We calculated the volume per atom and Fermi velocity for 12 crystals that contain titanium and collected the results in the table below. The method was LDA, and the program was SIESTA.

| crystal | structure | volume per atom (Å³) | mean Fermi velocity (×10⁵ m/s) |
|---|---|---|---|
| TiAlPt2 | P4mm | 15.1 | 3.138 |
| TiNbMo2 | Imm2 | 15.7 | 4.559 |
| TiMoC2 | R-3m | 9.8 | 5.378 |
| TiNbB2 | P4/mmm | 11.4 | 6.827 |
| TiAl | P4/mmm | 15.4 | 3.709 |
| TiPd2 | Immm | 14.4 | 3.939 |
| Ti3W | P2/m | 15.7 | 2.368 |
| CsTiSeO | Pmm2 | 24.9 | 1.991 |
| TiAl | P-3m1 | 16.0 | 3.720 |
| HfTi2N | Cmmm | 14.1 | 3.827 |
| Ti2SeS | Imm2 | 15.3 | 2.447 |
| TiSb | NiAs type | 21.0 | 2.529 |

When we sorted the crystals by Fermi velocity, the volume per atom mostly went the other way: where the Fermi velocity was higher, the volume per atom was usually smaller. The trend did not hold for every pair. TiAl (P-3m1) had the higher Fermi velocity (3.720 ×10⁵ m/s against 2.447 ×10⁵ m/s), yet its volume per atom (16.0 Å³) was larger than that of Ti2SeS (15.3 Å³). The tendency did not hold for TiNbMo2 and TiAlPt2 either. Although TiNbMo2 had a higher Fermi velocity (4.559 ×10⁵ m/s, compared with 3.138 ×10⁵ m/s for TiAlPt2), its volume per atom (15.7 Å³) was larger than that of TiAlPt2 (15.1 Å³). The largest volume per atom in the table belonged to CsTiSeO, with 24.9 Å³, and the smallest to TiMoC2, with 9.8 Å³.